Table of degree of spin polarisation near the Fermi level and maximum atomic spin moment for crystals that contain sulfur

Below are 6 crystals that contain sulfur with their degree of spin polarisation near the Fermi level and maximum atomic spin moment. I computed every value in VASP at the r2SCAN+rVV10 level. All structures come from an earlier relaxation with rVV10, and I used them as they were.

| crystal | structure | degree of spin polarisation (%) | max. spin moment of an atom (μB) |
|---|---|---|---|
| VCrS4 | P-6m2 | 55 | 2.36 |
| Pt2MoS6 | C2/m | 95 | 1.69 |
| VSnS4 | C2/m | 75 | 1.23 |
| VSbS4 | P-6m2 | 25 | 1.24 |
| ZrMoS4 | P2/m | 42 | 1.36 |
| VPt2S6 | C2/m | 86 | 1.28 |

The degree of spin polarisation near the Fermi level ranges from 25 % for VSbS4 up to 95 % for Pt2MoS6. The maximum atomic spin moment and the degree of spin polarisation near the Fermi level do not follow each other in any clear way here. The maximum atomic spin moment hardly differs between VSnS4 and VSbS4, at 1.23 μB and 1.24 μB, yet the degree of spin polarisation near the Fermi level is 75 % for VSnS4 and 25 % for VSbS4.